### Results for crystals that contain zinc: effective hole mass and volume per atom

The following values of effective hole mass and volume per atom were obtained from PBE calculations in VASP 6.6.1 for 13 crystals that contain zinc. It should be noted that PBE tends to overestimate volumes slightly, which makes the densities slightly too low.

<table>
<tr><th>crystal</th><th>structure</th><th>hole mass (mₑ)</th><th>volume per atom (Å³)</th></tr>
<tr><td>K4MnZnTe4</td><td>I222</td><td>0.73</td><td>37.0</td></tr>
<tr><td>Mg2ZnCdTe4</td><td>R3m</td><td>0.28</td><td>33.6</td></tr>
<tr><td>Zn3CdTe2Se2</td><td>P-4m2</td><td>0.17</td><td>28.0</td></tr>
<tr><td>Zn4Te2SeS</td><td>Pmm2</td><td>0.21</td><td>25.5</td></tr>
<tr><td>ZnCd4HgS6</td><td>Cm</td><td>0.26</td><td>25.2</td></tr>
<tr><td>MgZn4Cd3Se3S5</td><td>Cm</td><td>0.40</td><td>23.9</td></tr>
<tr><td>Mg3ZnHg2S6</td><td>P3m1</td><td>0.48</td><td>23.8</td></tr>
<tr><td>Na2ZnS2</td><td>Ibam</td><td>0.74</td><td>21.6</td></tr>
<tr><td>ZnAl2S4</td><td>spinel</td><td>0.64</td><td>18.3</td></tr>
<tr><td>Zn3TeO2</td><td>Cmc2_1</td><td>0.79</td><td>16.5</td></tr>
<tr><td>CaZn6O7</td><td>Imm2</td><td>1.23</td><td>13.0</td></tr>
<tr><td>Mg3ZnSi2Ge2N8</td><td>P1</td><td>1.36</td><td>11.4</td></tr>
<tr><td>MgZn3Si2Ge2N8</td><td>P1</td><td>1.47</td><td>11.2</td></tr>
</table>

The volume per atom ranges from 11.2 Å³ for MgZn3Si2Ge2N8 to 37.0 Å³ for K4MnZnTe4. The volume per atom broadly runs against the effective hole mass: where the effective hole mass is larger, the volume per atom is mostly smaller. An exception is found in K4MnZnTe4 and ZnCd4HgS6: although the effective hole mass of K4MnZnTe4 is larger (0.73 mₑ against 0.26 mₑ), its volume per atom is larger than that of ZnCd4HgS6 (37.0 Å³ against 25.2 Å³). The tendency is also not followed by Mg2ZnCdTe4 relative to Zn4Te2SeS. At 0.28 mₑ, the effective hole mass of Mg2ZnCdTe4 is larger than that of Zn4Te2SeS (0.21 mₑ), whereas the volume per atom of Mg2ZnCdTe4, at 33.6 Å³, is larger than that of Zn4Te2SeS, at 25.5 Å³.